For 6 crystals of space group P6_3/mmc that contain silicon, the elastic constant C12, Poisson's ratio, density of states near the Fermi level and formation energy given below were calculated with PBEsol using VASP.

| crystal | C12 (GPa) | Poisson's ratio | DOS within 0.2 eV of the Fermi level (states/eV per atom) | formation energy (eV/atom) |
|---|---|---|---|---|
| LaZnSi | 45.0 | 0.21 | 0.75 | -0.6682 |
| Nb2SiS | 124.0 | 0.32 | 0.45 | -0.6197 |
| TiBeSi | 71.0 | 0.19 | 0.28 | -0.5885 |
| Nb2SiAs | 114.8 | 0.28 | 0.41 | -0.5115 |
| TaBeSi | 114.8 | 0.23 | 0.32 | -0.3181 |
| MgHfSi | 86.0 | 0.28 | 0.67 | -0.2034 |

Comparing any two crystals, the one with the higher Poisson's ratio usually has the higher elastic constant C12 too. MgHfSi and TaBeSi go against this tendency: MgHfSi has the higher Poisson's ratio (0.28 against 0.23), yet its elastic constant C12, 86.0 GPa, is lower than that of TaBeSi, 114.8 GPa. Of all entries, Nb2SiS has the highest Poisson's ratio (0.32) and TiBeSi has the lowest (0.19).